Crystals of space group P4/nmm: band gaps

The band gaps of 15 crystals of space group P4/nmm follow. They were calculated with VASP, using HSE06. Before these calculations, the structures were relaxed with r2SCAN. The mass column needs no calculation. The formula fixes it.

```json
[
  {"crystal": "LaBiTe2O", "mean atomic mass (u)": 123.82, "band gap (eV)": 1.04},
  {"crystal": "KZnBi", "mean atomic mass (u)": 104.49, "band gap (eV)": 0.00},
  {"crystal": "MnPbSbF", "mean atomic mass (u)": 100.72, "band gap (eV)": 0.76},
  {"crystal": "NaMnBi", "mean atomic mass (u)": 95.64, "band gap (eV)": 1.11},
  {"crystal": "CsMgSb", "mean atomic mass (u)": 92.99, "band gap (eV)": 1.34},
  {"crystal": "LaCuTeO", "mean atomic mass (u)": 86.51, "band gap (eV)": 2.26},
  {"crystal": "NaCdSb", "mean atomic mass (u)": 85.72, "band gap (eV)": 0.83},
  {"crystal": "TaWSi4", "mean atomic mass (u)": 79.52, "band gap (eV)": 0.00},
  {"crystal": "RbMgSb", "mean atomic mass (u)": 77.18, "band gap (eV)": 1.64},
  {"crystal": "LaCuSeO", "mean atomic mass (u)": 74.36, "band gap (eV)": 2.77},
  {"crystal": "TiPbN2", "mean atomic mass (u)": 70.77, "band gap (eV)": 0.91},
  {"crystal": "BaScGeF", "mean atomic mass (u)": 68.48, "band gap (eV)": 1.42},
  {"crystal": "LaCuSO", "mean atomic mass (u)": 62.63, "band gap (eV)": 2.93},
  {"crystal": "Mg2Ge", "mean atomic mass (u)": 40.41, "band gap (eV)": 0.00},
  {"crystal": "MgCuP", "mean atomic mass (u)": 39.61, "band gap (eV)": 0.67}
]
```

In this table the mean atomic mass and the band gap show no clear relation. Series: LaCuSO 2.93 eV, LaCuSeO 2.77 eV, LaCuTeO 2.26 eV. One element is replaced by the next one down its group. Each time the band gap drops.

A close mean atomic mass does not imply a close band gap. For LaCuTeO the values are 86.51 u and 2.26 eV. For NaCdSb they are 85.72 u and 0.83 eV. Crystals that contain lanthanum: 4 entries, mean band gap 2.25 eV. All others: mean band gap 0.79 eV.